Films that contain selenium: electron affinity, mean nearest-neighbour distance and band gap

For 13 films that contain selenium, the table gives the electron affinity, mean nearest-neighbour distance and band gap obtained from r2SCAN calculations in VASP.

| crystal | crystal structure | film | electron affinity (eV) | mean nearest-neighbour distance (Å) | band gap (eV) |
|---|---|---|---|---|---|
| Na2SeO4(010) | Fddd | 10.4 Å | 3.4 | 1.8375 | 4.1 |
| Zn5SeS4(100) | Imm2 | 3.8 Å | 3.0 | 2.2589 | 3.3 |
| MgZnSeS(11-20) | R3m | 8.0 Å | 3.2 | 2.3454 | 3.1 |
| MgZn2Se3(11-20) | P3m1 | 4.1 Å | 3.2 | 2.3885 | 3.0 |
| HgSe(10-10) | P3_121 | 6.2 Å | 4.4 | 2.5150 | 1.3 |
| Zn5Te4Se(010) | Cm | 6.4 Å | 3.6 | 2.5258 | 2.0 |
| MgHgSe2(11-20) | R3m | 4.3 Å | 3.8 | 2.5260 | 2.3 |
| PtSnSe(001) | P2_13 | 12.7 Å | 4.6 | 2.5290 | 0.6 |
| Ge6TeSe5(010) | Cm | 17.8 Å | 4.2 | 2.5472 | 0.8 |
| ZrSe2(100) | Pca2_1 | 13.3 Å | 3.2 | 2.6038 | 1.1 |
| MgSnPbSe3(11-20) | P3m1 | 6.2 Å | 4.0 | 2.6517 | 0.6 |
| Ge3Sn2Te4Se(11-20) | R3m | 8.5 Å | 4.0 | 2.7581 | 0.8 |
| Sn2TeSe(11-20) | R-3m | 8.7 Å | 3.8 | 2.8220 | 0.9 |

Nearly equal in mean nearest-neighbour distance, at 2.5260 Å and 2.5290 Å, MgHgSe2(11-20) and PtSnSe(001) still differ clearly in band gap, at 2.3 eV and 0.6 eV. In general, a larger mean nearest-neighbour distance goes with a smaller band gap in this table. With a mean nearest-neighbour distance of 2.8220 Å, Sn2TeSe(11-20) exceeds PtSnSe(001) (2.5290 Å) in this respect, yet the band gap of Sn2TeSe(11-20), 0.9 eV, is larger than that of PtSnSe(001), 0.6 eV.